The table lists electron affinity, minimum direct gap and ionisation energy for 8 films that contain indium. All values were calculated with HSE06 in VASP 6.6.1. These calculations start from structures relaxed with PBE.

| crystal | crystal structure | film | electron affinity (eV) | minimum direct gap (eV) | ionisation energy (eV) |
|---|---|---|---|---|---|
| AlInCdO4(11-20) | R3m | 5.0 Å | 4.32 | 2.242 | 6.513 |
| GaInSbAs(11-20) | P3m1 | 4.4 Å | 3.43 | 2.199 | 5.627 |
| Ga2In2AsP3(11-20) | R3m | 8.2 Å | 3.61 | 2.027 | 5.609 |
| In3SbP2(100) | Imm2 | 8.7 Å | 3.67 | 1.712 | 5.380 |
| In3AsP2(100) | I-4m2 | 6.4 Å | 4.25 | 1.662 | 5.476 |
| AlInBiSb(11-20) | R3m | 9.2 Å | 3.66 | 1.246 | 4.799 |
| GaIn2SbAs2(010) | Imm2 | 13.1 Å | 3.87 | 1.069 | 4.941 |
| Na2InCuP2(001) | P-4m2 | 14.2 Å | 1.76 | 0.805 | 2.562 |

No crystal here exceeds AlInCdO4(11-20) in ionisation energy, at 6.513 eV. None falls below Na2InCuP2(001), at 2.562 eV. Sorting by ionisation energy roughly sorts by minimum direct gap too. The crystals with a higher ionisation energy mostly show a larger minimum direct gap. Compare In3AsP2(100) with In3SbP2(100). The ionisation energy of In3AsP2(100) is higher, at 5.476 eV against 5.380 eV. The minimum direct gap of In3AsP2(100) is smaller, at 1.662 eV against 1.712 eV. This breaks the trend.